Crystals that contain carbon, calculated densities of states near the Fermi level

We calculated the densities of states near the Fermi level of 17 crystals that contain carbon with PBE, using GPAW. The results are collected in the table. We did not relax the structures again. They had been relaxed earlier with PBEsol. We did not compute the mean atomic mass. It was obtained from the chemical formula.

| crystal | DOS within 0.2 eV of the Fermi level (states/eV per atom) | mean atomic mass (u) |
|---|---|---|
| ZrTaAlC (P-3m1) | 0.33 | 78 |
| Si2C (Imma) | 0.29 | 23 |
| In4C3N (Pm-3m) | 0.54 | 64 |
| TaMo2C2N (P-3m1) | 0.47 | 68 |
| HfTiC2 (Cmmm) | 0.25 | 63 |
| Lu6ZnInC2 (P4/mmm) | 0.67 | 125 |
| GePb4C (Cm) | 0.34 | 152 |
| Nb2CN (P-6m2) | 0.42 | 53 |
| Si2Ge3C (Imm2) | 0.08 | 48 |
| LuNi2B2C (I4/mmm) | 0.49 | 54 |
| LiC6 (P6/mmm) | 0.16 | 11 |
| TaSiC2 (R-3m) | 0.26 | 58 |
| CrMoSe2C2 (P2/m) | 0.48 | 55 |
| TiSi2SnC2 (P3m1) | 0.42 | 41 |
| TaMoCN (Pmm2) | 0.12 | 76 |
| Ta2MoC3 (P-3m1) | 0.41 | 82 |
| ZrAlSiC (P4/mmm) | 0.52 | 40 |

The density of states near the Fermi level was highest for Lu6ZnInC2 (0.67 states/eV per atom) and lowest for Si2Ge3C (0.08 states/eV per atom). In this table, the density of states near the Fermi level and the mean atomic mass showed no clear relation to each other.

Calculations of this kind do not show whether all of these crystals can be made, and some of them exist only on paper.